## Ionisation energy and minimum direct gap of sheets that contain magnesium

The table lists ionisation energy and minimum direct gap for 13 sheets that contain magnesium, all calculated at the HSE06@PBE level with GPAW. Structures used here were first relaxed at the PBE+D3(BJ) level.

\begin{tabular}{lrrr}
\hline
crystal & form & ionisation energy (eV) & minimum direct gap (eV) \\
\hline
Mg4H2O5 & single layer & 4.98 & 4.16 \\
MgZnCl4 & 2 layers & 8.94 & 6.06 \\
CaMgCl4 & 2 layers & 9.08 & 6.89 \\
MgZnBr4 & single layer & 7.98 & 4.83 \\
MgCl2 & 3 layers & 9.09 & 7.21 \\
Mg2SnBr6 & 2 layers & 6.78 & 3.94 \\
MgZnI4 & single layer & 6.76 & 3.29 \\
MgBr2 & 3 layers & 8.12 & 5.80 \\
MgZnH4O4 & single layer & 5.52 & 4.44 \\
MgHgI4 & single layer & 6.78 & 3.01 \\
MgPb3I8 & 2 layers & 6.51 & 3.22 \\
Mg2Br3Cl & 2 layers & 8.12 & 5.97 \\
MgH2O2 & 3 layers & 5.88 & 5.03 \\
\hline
\end{tabular}

- Between Mg4H2O5 (4.98 eV) and MgCl2 (9.09 eV) lies the whole spread of ionisation energy in this table.
- A higher ionisation energy tends to come with a larger minimum direct gap in this set.
- Compare MgHgI4 with MgZnH4O4. The ionisation energy of MgHgI4 is 6.78 eV, that of MgZnH4O4 5.52 eV, and yet the minimum direct gap of MgHgI4 (3.01 eV) is smaller than that of MgZnH4O4 (4.44 eV).
- Here too the tendency breaks down. With 6.78 eV, Mg2SnBr6 has a higher ionisation energy than MgH2O2 (5.88 eV). Its minimum direct gap of 3.94 eV is nonetheless smaller than the 5.03 eV found for MgH2O2.